This memo collects calculated band gaps for 14 crystals that contain nitrogen. The calculations were run with HSE06 in VASP. Before these calculations, the structures were relaxed with PBE. The mean atomic mass in the table is not a result of the calculations. It follows directly from the formula.

| crystal | mean atomic mass (u) | band gap (eV) |
|---|---|---|
| HfMo3N4 (Cmmm) | 65.3 | 0.000 |
| Mn6Cd2CN (P4/mmm) | 58.0 | 0.000 |
| AlGa2AsN2 (P3m1) | 44.9 | 0.000 |
| Pd2NCl (P4_2) | 65.6 | 0.000 |
| Tl3S3N (R3m) | 103.3 | 0.817 |
| AlIn2N3 (P3m1) | 49.8 | 1.020 |
| YN (rock salt) | 51.5 | 1.126 |
| Li7AgAuN3 (R3m) | 33.0 | 1.298 |
| GeSnN2 (R3m) | 54.8 | 1.510 |
| Sc4AlInN6 (Cmmm) | 33.8 | 1.526 |
| Sc2AlN3 (Immm) | 26.5 | 1.609 |
| AlIn2N3 (Cmc2_1) | 49.8 | 1.922 |
| YGa2N3 (P3m1) | 45.1 | 2.245 |
| Al3BN4 (Pm) | 18.5 | 5.512 |

In most cases, a larger band gap goes together with a lower mean atomic mass. Compare GeSnN2 and AlGa2AsN2: the band gap is larger for GeSnN2 (1.510 eV as opposed to 0.000 eV), yet the mean atomic mass of GeSnN2 is higher, at 54.8 u against 44.9 u.